This page gives calculated mean nearest-neighbour distance, Debye temperature and Young's modulus for 18 crystals of two elements. The calculations were done in VASP at the PBE level. Unlike the other columns, the mean atomic mass needs no calculation beyond the formula.

<table>
<tr><th>crystal</th><th>mean nearest-neighbour distance (Å)</th><th>elastic Debye temperature (K)</th><th>Young's modulus (GPa)</th><th>mean atomic mass (u)</th></tr>
<tr><td>LaHg (CsCl type)</td><td>3.390</td><td>140.60</td><td>43.36</td><td>169.8</td></tr>
<tr><td>HgTe (rock salt)</td><td>3.072</td><td>143.23</td><td>43.74</td><td>164.1</td></tr>
<tr><td>TlSe (I4/mcm)</td><td>2.930</td><td>115.13</td><td>23.64</td><td>141.7</td></tr>
<tr><td>LuAg (CsCl type)</td><td>3.085</td><td>204.64</td><td>82.36</td><td>141.4</td></tr>
<tr><td>MnAu (CsCl type)</td><td>2.770</td><td>218.26</td><td>94.62</td><td>126.0</td></tr>
<tr><td>RhSb3 (Im-3)</td><td>2.642</td><td>294.27</td><td>130.85</td><td>117.0</td></tr>
<tr><td>MgTe (P6_422)</td><td>2.844</td><td>192.64</td><td>36.04</td><td>76.0</td></tr>
<tr><td>GaAs (rock salt)</td><td>2.697</td><td>234.86</td><td>59.48</td><td>72.3</td></tr>
<tr><td>HfO2 (Pca2_1)</td><td>2.068</td><td>480.93</td><td>278.67</td><td>70.2</td></tr>
<tr><td>SnC (rock salt)</td><td>2.400</td><td>485.30</td><td>237.26</td><td>65.4</td></tr>
<tr><td>LiPd (CsCl type)</td><td>2.590</td><td>288.42</td><td>78.46</td><td>56.7</td></tr>
<tr><td>Si3As4 (P-43m)</td><td>2.427</td><td>360.39</td><td>95.06</td><td>54.8</td></tr>
<tr><td>SiGe (Pm)</td><td>2.401</td><td>446.63</td><td>132.68</td><td>50.4</td></tr>
<tr><td>TaAl12 (Im-3)</td><td>2.777</td><td>322.39</td><td>63.03</td><td>38.8</td></tr>
<tr><td>SiS2 (I-42d)</td><td>2.152</td><td>336.79</td><td>45.04</td><td>30.7</td></tr>
<tr><td>TiO2 (P4_2/mnm)</td><td>1.960</td><td>772.81</td><td>278.37</td><td>26.6</td></tr>
<tr><td>Si5C7 (P1)</td><td>1.732</td><td>1063.34</td><td>365.36</td><td>18.7</td></tr>
<tr><td>NaH (rock salt)</td><td>2.415</td><td>506.32</td><td>46.21</td><td>12.0</td></tr>
</table>

There is a rough trend that the Debye temperature is lower where the mean nearest-neighbour distance is larger. NaH and SiS2 do not follow this. The mean nearest-neighbour distance of NaH is larger (2.415 Å versus 2.152 Å), but its Debye temperature of 506.32 K is higher than the 336.79 K of SiS2. The same happens with LuAg and TlSe. Of the two, LuAg has the larger mean nearest-neighbour distance (3.085 Å vs. 2.930 Å), while its Debye temperature (204.64 K) is higher than that of TlSe (115.13 K). The mean Debye temperature is 551.79 K for the 4 crystals that contain silicon and 314.27 K for all other crystals in the table.